## Mean nearest-neighbour distances for a set of crystals that contain copper

For 6 crystals that contain copper, the table gives mean nearest-neighbour distances. The values come from optB86b-vdW calculations run in VASP 6.6.1. The mean atomic mass is not a calculated result. It follows from the formula.

| crystal | structure | mean atomic mass (u) | mean nearest-neighbour distance (Å) |
|---|---|---|---|
| Al2Ni3Cu | P4/mmm | 48.9 | 2.4597 |
| Cu2ZnSnS4 | I-4 | 54.9 | 2.3263 |
| NiCu2 | fluorite | 61.9 | 2.3565 |
| ZnCu | CsCl type | 64.5 | 2.5482 |
| Ti2Cu3Ag | P3m1 | 65.7 | 2.6568 |
| InCu2 | P6_3/mmc | 80.6 | 2.5953 |

Ti2Cu3Ag and Cu2ZnSnS4 mark the two ends of the range in mean nearest-neighbour distance, with 2.6568 Å and 2.3263 Å. On the whole, mean atomic mass follows mean nearest-neighbour distance: where the mean nearest-neighbour distance is larger, the mean atomic mass tends to be higher. The trend does not hold for Al2Ni3Cu and Cu2ZnSnS4. Although the mean nearest-neighbour distance of Al2Ni3Cu is larger (2.4597 Å versus 2.3263 Å), its mean atomic mass is lower (48.9 u versus 54.9 u).